# Computed band gap and net spin moment per atom of crystals that contain chlorine

Below you find the band gap and net spin moment per atom for 10 crystals that contain chlorine. The numbers are calculated values. We used r2SCAN+rVV10 in the unnamed plane-wave code. The geometry of each crystal was relaxed earlier, using rVV10.

| crystal | structure | band gap (eV) | net moment per atom (μB) |
|---|---|---|---|
| Cr3InCl4O4 | Pmm2 | 1.63 | 0.8 |
| TiCrCl2O2 | Pmm2 | 0.00 | 0.7 |
| TiCl2 | CdI2 type | 0.00 | 0.7 |
| Cd2FeBr5Cl | P3m1 | 0.00 | 0.4 |
| VCl3 | R-3 | 0.00 | 0.0 |
| MoCl3 | C2/m | 2.09 | 0.0 |
| CoCl2 | R-3m | 1.56 | 1.0 |
| MnZnCl4 | C2/m | 2.87 | 0.8 |
| MnCl3 | R3 | 0.25 | 0.2 |
| CdNiCl4 | C2/m | 2.48 | 0.3 |

The band gap and the net spin moment per atom do not follow each other in any clear way in this set.